The table lists Debye temperature, elastic constant C44 and mean nearest-neighbour distance for 12 crystals of space group P-3m1, calculated at the PET-OMAD-S level with UPET.

```
crystal   elastic Debye temperature (K)  C44 (GPa)  mean nearest-neighbour distance (Å)
Zr2TaC2N                         590.12      190.7                               2.2635
Pd3Si2                           240.05       17.5                               2.4772
YScInN3                          587.93       99.4                               2.3097
CuAuSn2                          204.23       36.5                               2.6708
TiTaN2                           606.35      164.1                               2.1532
GaIn2Te3                         182.36       20.9                               3.0019
LaIn2N3                          474.01       74.2                               2.3884
CaMg2N2                          715.16       95.8                               2.2107
ZnPtSn2                          183.77       29.6                               2.6536
CaAl2C2                          823.74      106.3                               2.1774
InCu2Au                          194.09       41.8                               2.6708
Sr2CaSe3                         274.71       36.9                               3.0274
```

The elastic constant C44 ranges from 17.5 GPa for Pd3Si2 to 190.7 GPa for Zr2TaC2N. Crystals with a higher Debye temperature mostly have a higher elastic constant C44 as well.

Compared with ZnPtSn2, Pd3Si2 has a higher Debye temperature, 240.05 K against 183.77 K, but a lower elastic constant C44, 17.5 GPa against 29.6 GPa. Zr2TaC2N and YScInN3 match closely in Debye temperature, at 590.12 K and 587.93 K, yet their elastic constants C44 are 190.7 GPa and 99.4 GPa. The mean elastic constant C44 is 124.8 GPa for the 5 crystals that contain nitrogen and 41.4 GPa for all others.